Calculations with LDA in SIESTA give the effective hole mass and formation energy of 13 crystals of space group P3m1. The table collects the results.

```
crystal      hole mass (mₑ)  formation energy (eV/atom)
ZrSi3C4               0.198                       −0.09
MgCdTe2               0.289                       −0.56
Zn3Cd3Te5Se           0.167                       −0.27
CdZnS2                0.435                       −0.73
MgHg2S3               0.143                       −0.70
W4TeSe5S2             1.141                       −0.58
MgCdS2                0.501                       −1.13
ScGe2SbTe5            0.078                       −0.42
Mg3Te2Se              0.439                       −0.95
Ga3InSe4              0.119                       −0.54
MgZnS2                0.497                       −1.19
BeHgS2                0.312                       −0.68
Y2AlInN4              1.808                       −1.43
```

Crystals with a larger effective hole mass tend to have a lower formation energy. The rule is not strict. ZrSi3C4 is an exception. Its effective hole mass is larger than that of Ga3InSe4 (0.198 mₑ against 0.119 mₑ). Yet its formation energy, −0.09 eV/atom, is higher than that of Ga3InSe4, −0.54 eV/atom. MgCdTe2 and MgHg2S3 also run against the tendency. With 0.289 mₑ, the effective hole mass of MgCdTe2 is larger than the 0.143 mₑ of MgHg2S3. The formation energy of MgCdTe2, at −0.56 eV/atom, is higher than that of MgHg2S3, at −0.70 eV/atom.